## Table of shear modulus and Poisson's ratio for crystals of space group Cm that contain sulfur

The table below lists the shear modulus and Poisson's ratio of 8 crystals of space group Cm that contain sulfur, calculated with PET-OMat-S in UPET.

| crystal | shear modulus (GPa) | Poisson's ratio |
|---|---|---|
| Zr7HfS4 | 49 | 0.31 |
| Zn3Al3As2PS3 | 37 | 0.27 |
| ZnGaCuS3 | 34 | 0.29 |
| Sn4Se3S5 | 24 | 0.21 |
| Zn4CdTe2Se2S | 23 | 0.30 |
| Mg3Zn2Se2S3 | 22 | 0.33 |
| CdAg2SnTe3S | 13 | 0.35 |
| Mn2TeS | 11 | 0.37 |

Of all entries, Mn2TeS has the highest Poisson's ratio (0.37), while Sn4Se3S5 has the lowest (0.21). As a rule, the shear modulus tends to be lower where the Poisson's ratio is higher. Compare Zr7HfS4 and Sn4Se3S5: Zr7HfS4 has a higher Poisson's ratio, 0.31 against 0.21, and still its shear modulus of 49 GPa is higher than the 24 GPa of Sn4Se3S5.